We calculate the electron affinity, band gap and ionisation energy of 8 films that contain zinc with HSE06@PBE, running GPAW, and collect the results in this table. The crystal structures come from an earlier relaxation with PBE.

```json
[
  {"crystal": "Zn3Te2S(010)", "crystal structure": "Cm", "film": "18.9 Å", "electron affinity (eV)": 3.710, "band gap (eV)": 1.92, "ionisation energy (eV)": 5.6},
  {"crystal": "ZnCd2Te3(11-20)", "crystal structure": "P3m1", "film": "6.9 Å", "electron affinity (eV)": 3.557, "band gap (eV)": 2.20, "ionisation energy (eV)": 5.8},
  {"crystal": "ZnBe3TeSe2S(010)", "crystal structure": "Cm", "film": "11.4 Å", "electron affinity (eV)": 3.862, "band gap (eV)": 2.49, "ionisation energy (eV)": 6.4},
  {"crystal": "Mg2ZnTe2S(11-20)", "crystal structure": "P3m1", "film": "8.7 Å", "electron affinity (eV)": 3.513, "band gap (eV)": 2.71, "ionisation energy (eV)": 6.2},
  {"crystal": "Zn2CdTe3(11-20)", "crystal structure": "P3m1", "film": "4.5 Å", "electron affinity (eV)": 3.029, "band gap (eV)": 2.90, "ionisation energy (eV)": 5.9},
  {"crystal": "Mg2ZnO3(001)", "crystal structure": "Immm", "film": "13.6 Å", "electron affinity (eV)": 2.724, "band gap (eV)": 3.07, "ionisation energy (eV)": 5.8},
  {"crystal": "ZnS(110)", "crystal structure": "zinc blende", "film": "9.6 Å", "electron affinity (eV)": 3.452, "band gap (eV)": 3.44, "ionisation energy (eV)": 6.9},
  {"crystal": "ZnSiN2(010)", "crystal structure": "Pna2_1", "film": "15.8 Å", "electron affinity (eV)": 3.172, "band gap (eV)": 3.94, "ionisation energy (eV)": 7.1}
]
```

The ionisation energy ranges from 5.6 eV for Zn3Te2S(010) to 7.1 eV for ZnSiN2(010). The band gap and the ionisation energy tend to rise together: a larger band gap usually comes with a higher ionisation energy.

The tendency does not hold for Mg2ZnO3(001) and ZnBe3TeSe2S(010). Although Mg2ZnO3(001) has a larger band gap (3.07 eV, against 2.49 eV for ZnBe3TeSe2S(010)), its ionisation energy of 5.8 eV is lower than the 6.4 eV of ZnBe3TeSe2S(010). The 5 crystals that contain tellurium have a mean ionisation energy of 6.0 eV. The others average 6.6 eV.